# Films with (110) faces: mean nearest-neighbour distance, work function and density of states near the Fermi level

For 10 films with (110) faces, we calculate the mean nearest-neighbour distance, work function and density of states near the Fermi level with r2SCAN, running the calculations in the unnamed code, and collect the results in the table below.

```
crystal            crystal structure                     film  mean nearest-neighbour distance (Å)  work function (eV)  DOS within 0.2 eV of the Fermi level (states/eV per atom)
Zr2AsN(110)                   P4/mmm                    5.0 Å                               2.3017                 3.8                                                       0.46
TaMoN(110)                    P4/nmm                    8.7 Å                               2.1482                 3.7                                                       0.42
GaIn(110)                  CsCl type                    7.5 Å                               3.0466                 4.1                                                       0.45
Cu2TeSe(110)                       –   8 Å, Te at the surface                               2.3900                 5.3                                                       1.26
Ti(110)                          fcc                    4.3 Å                               2.7347                 3.3                                                       0.94
Al6Ni5Ru5Ge4(110)                  –  10 Å, Ge at the surface                               2.4998                 4.7                                                       0.32
VRu(110)                   CsCl type                   16.8 Å                               2.5288                 4.6                                                       1.33
Au(110)                          fcc                   22.9 Å                               2.8745                 5.0                                                       0.28
HfTiSi4(110)                    F222                    4.3 Å                               2.4593                 3.6                                                       0.39
Ta3W2C5(110)                       –    8 Å, W at the surface                               1.9995                 4.7                                                       0.53
```

This set of crystals reveals no clear connection between the density of states near the Fermi level and the mean nearest-neighbour distance. GaIn(110) has the largest mean nearest-neighbour distance in the table, 3.0466 Å, while Ta3W2C5(110) has the smallest, 1.9995 Å.